Calculated maximum shift of a host atom and gap between filled and empty levels for tellurium interstitials in crystals that contain tellurium

The table below lists maximum shift of a host atom and gap between filled and empty levels for 9 tellurium interstitials in crystals that contain tellurium, calculated with PBEsol in the unnamed plane-wave code.

| crystal | crystal structure | defect | max. shift of a host atom (Å) | gap between filled and empty levels (eV) |
|---|---|---|---|---|
| GeSnSb2Te5 | Cm | Te interstitial, cell of 37 atoms | 0.3 | 0.00 |
| CdPb3Te4 | R-3m | Te interstitial, cell of 33 atoms | 1.4 | 0.00 |
| Mg2TeS | P3m1 | Te interstitial, cell of 33 atoms | 0.9 | 1.38 |
| CdHg3Te4 | Pmm2 | Te interstitial, cell of 33 atoms | 1.3 | 0.03 |
| Sb4Te5Se | Cm | Te interstitial, cell of 31 atoms | 1.4 | 0.00 |
| MgZn6Te7 | R3m | Te interstitial, cell of 43 atoms | 1.2 | 1.24 |
| CdTe | wurtzite | Te interstitial, cell of 37 atoms | 1.6 | 0.36 |
| Sn3Te2Se | P-3m1 | Te interstitial, cell of 25 atoms | 0.8 | 0.00 |
| MgTe | NiAs type | Te interstitial, cell of 49 atoms | 1.3 | 1.14 |

The maximum shift of a host atom is largest for the Te interstitial in CdTe, with 1.6 Å, and smallest for the Te interstitial in GeSnSb2Te5, with 0.3 Å. Sorting by gap between filled and empty levels does not bring the maximum shifts of a host atom into any recognisable order. Among the 3 crystals that contain cadmium, the mean maximum shift of a host atom is 1.4 Å, compared with 1.0 Å for the remaining ones.